**Band gap, density, effective hole mass and formation energy for a set of crystals that contain antimony**

This table summarizes band gap, density, effective hole mass and formation energy of 8 crystals that contain antimony, as computed at the PBEsol level with VASP. Compared with measurements, PBEsol usually gives band gaps that are too small. Calculations of this kind do not show whether all of these crystals can be made, and some exist only on paper.

| crystal | structure | band gap (eV) | density (g/cm³) | hole mass (mₑ) | formation energy (eV/atom) |
|---|---|---|---|---|---|
| LaSbO3 | R3m | 3.4 | 5.037 | 1.30 | −2.42 |
| LaIn2SbO6 | P-3m1 | 0.8 | 6.483 | 1.61 | −1.96 |
| RuSbS | P2_1/c | 0.9 | 7.815 | 0.59 | −0.53 |
| Al4SbAsP2 | I-4 | 1.1 | 3.305 | 0.37 | −0.39 |
| Ga6Sb2AsP3 | P1 | 0.5 | 4.984 | 0.11 | −0.26 |
| Al7InSb7As | Cm | 1.0 | 4.395 | 0.16 | −0.13 |
| Al2Ga2InSb5 | C2 | 0.5 | 5.080 | 0.08 | −0.10 |
| Al5BiSb4 | R3m | 0.9 | 4.624 | 0.14 | −0.06 |

A higher formation energy mostly goes with a smaller effective hole mass, though not in every case. For LaIn2SbO6 and LaSbO3, the trend is reversed: −1.96 eV/atom against −2.42 eV/atom in formation energy, but 1.61 mₑ against 1.30 mₑ in effective hole mass, so the effective hole mass of LaIn2SbO6 is larger. We find the smallest effective hole mass for Al2Ga2InSb5, 0.08 mₑ, and the largest for LaIn2SbO6, 1.61 mₑ. Among the 4 crystals that contain aluminium, the mean effective hole mass is 0.19 mₑ. For all others it is 0.90 mₑ.